For 14 crystals of three elements, the density of states near the Fermi level and Fermi velocity were computed with PBEsol using SIESTA 5.4.2, and the results are given in the table. Unlike the other columns, the mean atomic mass is derived from the formula rather than from the calculations.

| crystal | structure | DOS within 0.2 eV of the Fermi level (states/eV per atom) | mean Fermi velocity (×10⁵ m/s) | mean atomic mass (u) |
|---|---|---|---|---|
| TiNbC2 | R-3m | 0.315 | 6.200 | 41.2 |
| CrMoC2 | P-3m1 | 0.439 | 3.092 | 43.0 |
| Zn2PF | R-3m | 0.168 | 5.457 | 45.2 |
| MnFe2Co | Pmmm | 0.919 | 2.595 | 56.4 |
| NiCu2Sb | Heusler | 0.367 | 6.447 | 76.9 |
| CoNiMo2 | Pmmm | 0.766 | 3.552 | 77.4 |
| ZnNiTe2 | P-3m1 | 0.590 | 5.992 | 94.8 |
| InBiS2 | P-6m2 | 0.220 | 3.982 | 97.0 |
| TaWSi2 | R-3m | 0.734 | 4.697 | 105.2 |
| LiPd2Bi | P4/mmm | 0.406 | 5.042 | 107.2 |
| MgSiBi2 | P3m1 | 0.455 | 3.411 | 117.6 |
| TaWMo | I4mm | 0.374 | 8.314 | 153.6 |
| InAgAu2 | P3m1 | 0.237 | 10.750 | 154.2 |
| BaLu2Ta | P-6m2 | 1.241 | 2.740 | 167.1 |

As a rule, though with some exceptions, the density of states near the Fermi level is lower for crystals whose Fermi velocity is higher. The tendency does not hold for ZnNiTe2 and InBiS2: ZnNiTe2 has the higher Fermi velocity of the two, 5.992 ×10⁵ m/s against 3.982 ×10⁵ m/s, but its density of states near the Fermi level, 0.590 states/eV per atom, is higher than that of InBiS2, 0.220 states/eV per atom. Of the crystals listed, InAgAu2 has the highest Fermi velocity, at 10.750 ×10⁵ m/s, and MnFe2Co has the lowest, at 2.595 ×10⁵ m/s.